Calculations with PBEsol in VASP 6.6.1 gave the density of states near the Fermi level, work function and mean nearest-neighbour distance shown here. The table contains 15 films with (100) faces that contain tungsten.

<table>
<tr><th>crystal</th><th>crystal structure</th><th>film</th><th>DOS within 0.2 eV of the Fermi level (states/eV per atom)</th><th>work function (eV)</th><th>mean nearest-neighbour distance (Å)</th></tr>
<tr><td>Ta3W3S2O10(100)</td><td>–</td><td>10 Å, S at the surface</td><td>0.46</td><td>4.7</td><td>2.0431</td></tr>
<tr><td>WP(100)</td><td>–</td><td>8 Å, P at the surface</td><td>0.54</td><td>5.0</td><td>2.4337</td></tr>
<tr><td>IrWO4(100)</td><td>Cmmm</td><td>9.8 Å</td><td>0.60</td><td>5.5</td><td>1.9381</td></tr>
<tr><td>HfNi4W(100)</td><td>C2/m</td><td>15.6 Å</td><td>0.64</td><td>5.0</td><td>2.5055</td></tr>
<tr><td>W3SbP2(100)</td><td>–</td><td>8 Å, Sb at the surface</td><td>0.64</td><td>4.7</td><td>2.5111</td></tr>
<tr><td>NbWSi4(100)</td><td>Cmmm</td><td>4.6 Å</td><td>0.65</td><td>4.3</td><td>2.5114</td></tr>
<tr><td>TiWSi2Ge2(100)</td><td>C2</td><td>6.2 Å</td><td>0.71</td><td>4.4</td><td>2.5376</td></tr>
<tr><td>WSnO4(100)</td><td>Cmmm</td><td>3.4 Å</td><td>0.74</td><td>7.1</td><td>1.9672</td></tr>
<tr><td>Rh2Ir3W5(100)</td><td>–</td><td>11 Å, Rh at the surface</td><td>0.75</td><td>4.9</td><td>2.6522</td></tr>
<tr><td>AlWMo(100)</td><td>I4mm</td><td>8.1 Å</td><td>0.81</td><td>4.2</td><td>2.6110</td></tr>
<tr><td>Ta2W(100)</td><td>Fmmm</td><td>4.8 Å</td><td>0.84</td><td>3.7</td><td>2.6266</td></tr>
<tr><td>Ni4WMo(100)</td><td>C2/m</td><td>15.2 Å</td><td>0.91</td><td>5.2</td><td>2.5106</td></tr>
<tr><td>TaW(100)</td><td>–</td><td>11 Å, W at the surface</td><td>0.95</td><td>4.1</td><td>2.6890</td></tr>
<tr><td>Co2W2BAs(100)</td><td>Pmn2_1</td><td>3.4 Å</td><td>1.14</td><td>4.6</td><td>2.1600</td></tr>
<tr><td>WMo5(100)</td><td>P2/m</td><td>5.4 Å</td><td>1.22</td><td>4.1</td><td>2.5159</td></tr>
</table>

The largest value of the work function is 7.1 eV, for WSnO4(100). The smallest is 3.7 eV, for Ta2W(100). The mean nearest-neighbour distance mostly falls as the work function rises. Crystals with a larger work function usually show a smaller mean nearest-neighbour distance. Rh2Ir3W5(100) and NbWSi4(100) go against this tendency. Rh2Ir3W5(100) has the larger work function of the two (4.9 eV against 4.3 eV). Yet its mean nearest-neighbour distance is larger (2.6522 Å against 2.5114 Å).